This table contains calculated values of the surface energy and work function for 15 films that contain silicon. The calculations were made with PBEsol in VASP.

| crystal | crystal structure | film | surface energy (J/m²) | work function (eV) |
|---|---|---|---|---|
| LaCoSi(100) | P4/nmm | 6.0 Å | 1.36 | 2.947 |
| Y2Al3SiSn(010) | Cm | 6.2 Å | 1.23 | 3.920 |
| Nb4CoSi(101) | P4/mcc | 7.7 Å | 2.71 | 4.168 |
| W2MoSi6(001) | C222 | 13.2 Å | 2.26 | 4.331 |
| TiTaSi2(010) | Pmc2_1 | 5.0 Å | 2.74 | 4.491 |
| TiNiSi(010) | Pnma | 7.3 Å | 2.83 | 4.516 |
| HfSi(10-10) | NiAs type | 12.8 Å | 1.51 | 4.523 |
| NiPdSi2(110) | Pmc2_1 | 8.8 Å | 1.57 | 4.749 |
| CoNiSi2(100) | Pmn2_1 | 9.4 Å | 2.32 | 4.774 |
| TiMoSi4(001) | P2/c | 5.9 Å | 2.14 | 4.804 |
| Si2GeC(11-20) | R3m | 5.0 Å | 0.84 | 4.885 |
| SiC2(11-20) | P-3m1 | 8.7 Å | 1.88 | 4.903 |
| Si3GeC2(100) | I-4m2 | 4.9 Å | 1.55 | 4.963 |
| NiRuSi4(100) | C2/m | 12.4 Å | 1.42 | 5.032 |
| NiSi2(110) | fluorite | 5.7 Å | 1.50 | 5.065 |

The highest surface energy in the table is found for TiNiSi(010) (2.83 J/m²), the lowest for Si2GeC(11-20) (0.84 J/m²). For these crystals, the surface energy shows no clear dependence on the work function. The mean surface energy is 2.57 J/m² for the 3 crystals that contain titanium and 1.68 J/m² for all others in the table.